**Films with (11-20) faces: band gap, electron affinity, mean nearest-neighbour distance and surface energy**

Calculated values of band gap, electron affinity, mean nearest-neighbour distance and surface energy are reported here for 7 films with (11-20) faces. All calculations used PBEsol as implemented in the unnamed plane-wave code.

| crystal | crystal structure | film | band gap (eV) | electron affinity (eV) | mean nearest-neighbour distance (Å) | surface energy (J/m²) |
|---|---|---|---|---|---|---|
| LiSbO3(11-20) | R-3 | 7.8 Å | 2.114 | 5.2 | 1.9551 | 1.300 |
| ZnGeO3(11-20) | R-3 | 7.5 Å | 1.983 | 5.2 | 1.8787 | 1.191 |
| CdTe(11-20) | wurtzite | 4.6 Å | 2.286 | 3.3 | 2.7347 | 0.220 |
| InCuO2(11-20) | R3m | 3.4 Å | 0.833 | 4.3 | 1.9335 | 0.643 |
| Be3CdSeS3(11-20) | R3m | 3.6 Å | 3.251 | 3.2 | 2.0788 | 0.252 |
| In3AsP2(11-20) | P3m1 | 10.5 Å | 0.920 | 4.2 | 2.5447 | 0.628 |
| Zn5Te2Se2S(11-20) | R3m | 4.1 Å | 2.490 | 3.1 | 2.3883 | 0.266 |

Where the electron affinity is larger, the band gap is usually smaller. LiSbO3(11-20) and In3AsP2(11-20) do not follow this tendency. LiSbO3(11-20) has the larger electron affinity (5.2 eV against 4.2 eV), but its band gap is larger (2.114 eV against 0.920 eV). The largest band gap in the table belongs to Be3CdSeS3(11-20) (3.251 eV), the smallest to InCuO2(11-20) (0.833 eV).